The table below lists 15 crystals of space group R3m with their density and maximum zone-centre phonon frequency without LO shift, all of them calculated with LDA in CP2K.

```
crystal	density (g/cm³)	max. phonon at Γ, no LO shift (cm⁻¹)
SnBi2Te2Se2	7.7	166.00
SnPbSeS	7.2	188.19
ScSb3Te2Se4	6.1	249.50
Ga2Te2S	6.1	273.16
ScSbSe3	5.6	273.34
In2SbP	5.4	303.28
In2PBr	4.6	340.91
AlInBiAs	6.1	349.07
Al4Sb3As	4.2	367.53
AlInAsP	4.4	385.24
Al2TeSe	4.0	446.78
Si3Pb	5.2	466.83
SiPbAsP	5.3	530.91
Si6SnC	3.4	579.39
B2PN	3.2	1009.58
```

Looking across the table, a higher maximum zone-centre phonon frequency without LO shift tends to come with a lower density. Compare SiPbAsP with Al4Sb3As. The maximum zone-centre phonon frequency without LO shift is higher for SiPbAsP (530.91 cm⁻¹ against 367.53 cm⁻¹), but the density of SiPbAsP is higher (5.3 g/cm³ against 4.2 g/cm³). Usually LDA puts volumes slightly below the measured values, so densities end up slightly above them.